Here are the bulk modulus, elastic constant C44 and Debye temperature I got for 12 crystals of three elements. All values were calculated in the unnamed code with r2SCAN.

| crystal | structure | bulk modulus (GPa) | C44 (GPa) | elastic Debye temperature (K) |
|---|---|---|---|---|
| VWC2 | P-3m1 | 337.24 | 253 | 684.8 |
| TaWMo2 | Heusler | 269.55 | 100 | 381.2 |
| Ir4SiGe3 | R3 | 230.60 | 72 | 291.4 |
| ScGaO3 | R3c | 193.95 | 79 | 614.0 |
| Ta2AlCu | P4/mmm | 178.38 | 123 | 331.2 |
| NbMoSi | P3m1 | 175.10 | 78 | 341.5 |
| TiNiSi | half-Heusler | 170.73 | 114 | 609.9 |
| TiSiO4 | F-43m | 121.56 | 37 | 471.2 |
| LuPtBi | half-Heusler | 102.77 | 47 | 214.0 |
| ZrSF2 | P4/mmm | 96.07 | 23 | 447.3 |
| La3InN | Pm-3m | 69.46 | 43 | 285.8 |
| MnCoF6 | R-3 | 33.74 | 56 | 424.3 |

There was a general tendency for a higher elastic constant C44 to go with a higher bulk modulus. One exception was TiNiSi: its elastic constant C44 was higher than that of Ir4SiGe3 (114 GPa against 72 GPa), yet its bulk modulus was lower (170.73 GPa against 230.60 GPa). Of all the crystals in the table, VWC2 came out with the highest bulk modulus, 337.24 GPa, while MnCoF6 came out with the lowest bulk modulus, 33.74 GPa.